### How crystals of space group Imma that contain tin compare in Young's modulus and formation energy

For 13 crystals of space group Imma that contain tin, we calculate the Young's modulus and formation energy with PET-MAD-S 1.6, running the calculations in UPET, and collect the results in the table below. The mean atomic mass is simple arithmetic on the formula, not an output of the calculations.

```
crystal    Young's modulus (GPa)  mean atomic mass (u)  formation energy (eV/atom)
Si2Sn                         95                  58.3                       0.145
Ge2SnN4                      351                  45.7                       0.052
PtSnTe4                       40                 137.4                      -0.278
PtSnSe4                       59                 104.9                      -0.435
SnSeS                         63                  76.6                      -0.464
PtSnS4                        73                  73.7                      -0.509
HfSnTe2S2                     51                 102.8                      -0.791
ZrSnSe4                       54                  87.6                      -0.959
ZrSnS4                        65                  56.4                      -1.141
HfSnS4                        69                  70.9                      -1.142
Zr2SnN4                      233                  51.0                      -1.143
Hf2SnN4                      240                  76.0                      -1.199
SrSnSe2                       71                  91.1                      -1.380
```

The table shows an opposing tendency: a higher mean atomic mass usually goes with a lower Young's modulus. With a mean atomic mass of 76.0 u, Hf2SnN4 outranks ZrSnS4 at 56.4 u. Its Young's modulus, however, comes out higher: 240 GPa for Hf2SnN4 against 65 GPa for ZrSnS4. Another exception involves SrSnSe2 and SnSeS. The mean atomic mass of SrSnSe2 is higher, at 91.1 u compared with 76.6 u, but its Young's modulus is higher: 71 GPa versus 63 GPa. Each step down the group brings a smaller value of the Young's modulus: PtSnS4 73 GPa, PtSnSe4 59 GPa, PtSnTe4 40 GPa. Ge2SnN4 has the highest Young's modulus in the table, 351 GPa, while PtSnTe4 has the lowest, 40 GPa. The 3 crystals that contain nitrogen have a mean Young's modulus of 275 GPa, while the others average 64 GPa.